## Density and volume per atom for a set of crystals of two elements

Using UPET 0.3.1 at the PET-OMAD-S+D3(BJ) level, we obtained the density and volume per atom of 11 crystals of two elements, as listed below. Only the mean atomic mass is derived from the formula, not from the calculations.

```
crystal,density (g/cm³),mean atomic mass (u),volume per atom (Å³)
BeS (wurtzite),2.47,20.5,13.803
CaS (rock salt),2.79,36.1,21.437
BeO (wurtzite),3.07,12.5,6.758
LiBr (CsCl type),3.66,43.4,19.688
SrS (rock salt),3.88,59.8,25.610
BaCl2 (Pnma),4.23,69.4,27.235
La2O3 (P6/mmm),4.77,65.2,22.696
InP (zinc blende),4.90,72.9,24.688
Ge3N4 (Fd-3m),6.65,39.1,9.767
InN (wurtzite),7.02,64.4,15.228
HfO2 (rutile),9.53,70.2,12.222
```

Of all entries, HfO2 has the highest density (9.53 g/cm³) and BeS the lowest (2.47 g/cm³). A higher mean atomic mass is, for most entries, accompanied by a higher density. One departure from this trend involves BaCl2 and Ge3N4: although the mean atomic mass of BaCl2 is higher (69.4 u versus 39.1 u), its density, 4.23 g/cm³, is lower than that of Ge3N4, 6.65 g/cm³. Although its atoms are heavier, BaCl2 is the less dense of the two because they take up more room: 27.235 Å³ per atom against 9.767 Å³ for Ge3N4. Since density is mean atomic mass over volume per atom, the larger volume outweighs the higher mass. Likewise, InP shows a higher mean atomic mass than InN (72.9 u and 64.4 u, respectively) but a density that is lower (4.90 g/cm³ against 7.02 g/cm³). A larger volume per atom (24.688 Å³ against 15.228 Å³) makes InP the less dense of the two, although its atoms are heavier than those of InN. This follows from density being the mean atomic mass over the volume per atom. Similar mean atomic masses do not guarantee similar densities: BaCl2 and HfO2 have mean atomic masses of 69.4 u and 70.2 u but densities of 4.23 g/cm³ and 9.53 g/cm³.